Each row is one of 8 crystals that contain indium. The band gap and effective hole mass come from calculations with PBE. The program was Elk. The structures were relaxed beforehand with PBEsol. Measured band gaps are usually larger than those calculated with PBE. Not all of these crystals are known to be makeable. Some exist only on paper, and these calculations do not settle the matter.

\begin{tabular}{lrrr}
\hline
crystal & structure & band gap (eV) & hole mass (mₑ) \\
\hline
In3AsP2 & I-4m2 & 0.302 & 0.1 \\
AlIn2AsP2 & P3m1 & 0.701 & 0.2 \\
ScInN2 & P-3m1 & 0.725 & 0.4 \\
Al3InSb2As2 & P-4m2 & 0.871 & 0.2 \\
Al3InAs2P2 & P-4m2 & 1.325 & 0.3 \\
AlInP2 & P-4m2 & 1.633 & 0.3 \\
ScInN2 & R-3m & 1.895 & 0.4 \\
NbInO4 & P-4m2 & 2.046 & 1.6 \\
\hline
\end{tabular}

The largest effective hole mass belongs to NbInO4, with 1.6 mₑ. The smallest effective hole mass belongs to In3AsP2, with 0.1 mₑ. On the whole, a crystal with a larger band gap also has a larger effective hole mass. This is a tendency, not a law. Al3InAs2P2 and ScInN2 (P-3m1) break the pattern. With 1.325 eV against 0.725 eV, Al3InAs2P2 has the larger band gap. Its effective hole mass of 0.3 mₑ is smaller than the 0.4 mₑ of ScInN2 (P-3m1).